A table of crystals of three elements and their volume per atom and density

Below are calculated volume per atom and density for 9 crystals of three elements. The calculations used PBE and ran in VASP 6.6.1. The mean atomic mass is not a calculated result. It follows directly from each formula.

\begin{tabular}{lrrr}
\hline
crystal & volume per atom (Å³) & mean atomic mass (u) & density (g/cm³) \\
\hline
Sr2B2C (P-3m1) & 18.46 & 41.77 & 3.76 \\
CaInH (Cmmm) & 30.93 & 51.97 & 2.79 \\
CaPb2F6 (Immm) & 16.63 & 63.16 & 6.31 \\
AlB5Sb6 (P-4m2) & 20.17 & 67.63 & 5.57 \\
FePb2O4 (P6/mmm) & 21.93 & 76.32 & 5.78 \\
LiHf2O2 (P4/mmm) & 15.86 & 79.18 & 8.29 \\
TmAuB3 (P6\_3/mmc) & 12.12 & 79.67 & 10.91 \\
Ge3Te2O (P4/nmm) & 26.18 & 81.51 & 5.17 \\
LaTlS2 (P4/mmm) & 27.30 & 101.85 & 6.20 \\
\hline
\end{tabular}

The volume per atom ranges from 12.12 Å³ for TmAuB3 up to 30.93 Å³ for CaInH. In most cases, the crystal with the higher density has the smaller volume per atom. The tendency does not hold for LaTlS2 and Sr2B2C. With 6.20 g/cm³ against 3.76 g/cm³, LaTlS2 has the higher density, but with 27.30 Å³ against 18.46 Å³, its volume per atom is larger. In LaTlS2, each atom has more space than in Sr2B2C. On that basis alone, LaTlS2 would be the lighter material. But its atoms weigh 101.85 u on average, against 41.77 u in Sr2B2C. So LaTlS2 is denser. 3 crystals in the table contain boron. Their mean volume per atom is 16.92 Å³. For the rest, it is 23.14 Å³. Similar density does not mean similar volume per atom. CaPb2F6 and LaTlS2 show this, with a density of 6.31 g/cm³ and 6.20 g/cm³ but a volume per atom of 16.63 Å³ and 27.30 Å³.